11 point defects in crystals that contain indium, each with its maximum shift of a host atom and outward shift of the neighbours. The numbers come from my PET-MAD-S 1.6+D3(BJ) calculations in UPET.

| crystal | crystal structure | defect | max. shift of a host atom (Å) | mean outward shift of neighbours (Å) |
|---|---|---|---|---|
| GaIn3P4 | Cm | Ga-on-P antisite (site 3 of 4), cell of 32 atoms | 0.10 | 0.022 |
| In2TeSe | P3m1 | Se vacancy (site 2 of 2), cell of 31 atoms | 0.28 | -0.280 |
| Al2Ga3InN6 | P3m1 | Al-on-Ga antisite (site 1 of 3), cell of 36 atoms | 0.05 | -0.050 |
| AlGaIn2Sb4 | Pm | Al vacancy, cell of 31 atoms | 0.46 | -0.318 |
| AlIn2N3 | P3m1 | N vacancy (site 6 of 6), cell of 47 atoms | 0.36 | 0.046 |
| ScAlInN3 | P3m1 | Sc-on-Al antisite, −1.5% biaxial strain in the (0001) plane, cell of 24 atoms | 0.09 | 0.076 |
| InSe | R3m | In vacancy (site 2 of 2), cell of 27 atoms | 1.33 | -0.783 |
| Y9Sc2InN12 | C2/m | Sc-on-Y antisite (site 3 of 4), cell of 24 atoms | 0.07 | -0.069 |
| GaIn3Se4 | P3m1 | In vacancy (site 1 of 3), cell of 31 atoms | 1.35 | -0.794 |
| In2AsP | Pmm2 | P vacancy, +1% biaxial strain in the (100) plane, cell of 31 atoms | 0.32 | -0.300 |
| LiInTe2 | P3m1 | Te vacancy (next to 1 In and 3 Li), cell of 35 atoms | 0.63 | -0.142 |

The maximum shift of a host atom and the outward shift of the neighbours tend to move in opposite directions here. Compare the N vacancy in AlIn2N3 and the Sc-on-Y antisite in Y9Sc2InN12. The maximum shift of a host atom of the N vacancy in AlIn2N3 is larger (0.36 Å against 0.07 Å), but its outward shift of the neighbours, 0.046 Å, is larger than that of the Sc-on-Y antisite in Y9Sc2InN12, -0.069 Å. The Sc-on-Al antisite in ScAlInN3 has the largest outward shift of the neighbours in the table, 0.076 Å. The In vacancy in GaIn3Se4 has the smallest, -0.794 Å.